## Calculated mean nearest-neighbour distance and elastic constant C33 of crystals that contain oxygen

Using PBE as implemented in VASP 6.6.1, we obtain the mean nearest-neighbour distance and elastic constant C33 of 8 crystals that contain oxygen, shown in the table.

| crystal | mean nearest-neighbour distance (Å) | C33 (GPa) |
|---|---|---|
| SiO2 (rutile) | 1.7752 | 691.5 |
| WO3 (P6/mmm) | 1.9187 | 559.1 |
| Mg2In2O5 (P6_3/mmc) | 2.0414 | 192.3 |
| Ba2TaGaO6 (P4/mmm) | 2.1593 | 185.3 |
| NaLi6BiO6 (R-3m) | 2.0332 | 164.8 |
| GeSnO4 (I4_1/a) | 1.8531 | 162.0 |
| SnO2 (P3_221) | 1.9707 | 43.8 |
| HgWTeO6 (P-42_1m) | 1.9029 | 39.8 |

With 691.5 GPa, SiO2 tops the table in elastic constant C33, and HgWTeO6 comes last with 39.8 GPa. Knowing the mean nearest-neighbour distance of a crystal here says little about its elastic constant C33.